The values in the table come from PBEsol calculations in VASP and give the elastic constant C11, maximum zone-centre phonon frequency without LO shift, formation energy and elastic constant C13 of 16 crystals of space group P3m1 that contain selenium.

| crystal | C11 (GPa) | max. phonon at Γ, no LO shift (cm⁻¹) | formation energy (eV/atom) | C13 (GPa) |
|---|---|---|---|---|
| Mg3Te2Se | 59.52 | 301.34 | -0.9373 | 27 |
| Hg4Te3Se | 61.79 | 159.69 | -0.1412 | 29 |
| GeSn2Te2Se | 89.94 | 156.61 | -0.2615 | 30 |
| CdHg2Te2Se | 66.85 | 165.37 | -0.2275 | 30 |
| MgHgTeSe | 59.01 | 280.07 | -0.5293 | 31 |
| MgZn3Te2Se2 | 78.25 | 321.88 | -0.5872 | 31 |
| ZnCd3Te2Se2 | 70.55 | 192.69 | -0.4578 | 33 |
| Zn3HgTe2Se2 | 76.40 | 219.77 | -0.3862 | 33 |
| Mg6TeSe3S2 | 70.27 | 376.33 | -1.1914 | 34 |
| Be2Cd2TeSe3 | 80.93 | 530.62 | -0.4961 | 38 |
| Zn2CdHgSe4 | 78.74 | 224.25 | -0.4895 | 39 |
| Mg3HgSeS3 | 79.75 | 373.66 | -1.0489 | 41 |
| Mg2Hg2SeS3 | 79.52 | 343.25 | -0.7682 | 41 |
| ZnCd5Se3S3 | 86.47 | 315.03 | -0.5988 | 41 |
| MgZn2SeS2 | 107.36 | 356.10 | -0.9463 | 42 |
| LaYSe3 | 82.99 | 195.37 | -1.8535 | 50 |

Crystals with a higher elastic constant C11 tend to have a higher elastic constant C13 as well, though the relation is not strict. GeSn2Te2Se and Zn2CdHgSe4 go against this tendency: GeSn2Te2Se has the higher elastic constant C11 (89.94 GPa against 78.74 GPa), yet its elastic constant C13 is lower (30 GPa against 39 GPa).